Calculations with PBE in FLEUR gave the density of states near the Fermi level and Fermi velocity of 12 crystals with the hcp structure shown in the table. All structures had been relaxed beforehand using PBEsol.

| crystal | DOS within 0.2 eV of the Fermi level (states/eV per atom) | mean Fermi velocity (×10⁵ m/s) |
|---|---|---|
| Au | 0.3 | 13.0 |
| K | 0.7 | 7.9 |
| Ta | 1.2 | 5.2 |
| Na | 0.5 | 10.6 |
| Tb | 5.6 | 0.9 |
| Sr | 1.4 | 2.5 |
| Cs | 1.3 | 5.1 |
| In | 0.5 | 13.5 |
| Ce | 2.6 | 2.7 |
| Li | 0.5 | 7.6 |
| Ir | 1.2 | 5.5 |
| Tm | 11.1 | 0.3 |

- Fermi velocity and density of states near the Fermi level tend to move in opposite directions across the table.
- The tendency does not hold for K compared with Li. Although K has the higher Fermi velocity (7.9 ×10⁵ m/s, against 7.6 ×10⁵ m/s for Li), its density of states near the Fermi level of 0.7 states/eV per atom is higher than the 0.5 states/eV per atom of Li.
- Density of states near the Fermi level ranges from 0.3 states/eV per atom for Au to 11.1 states/eV per atom for Tm.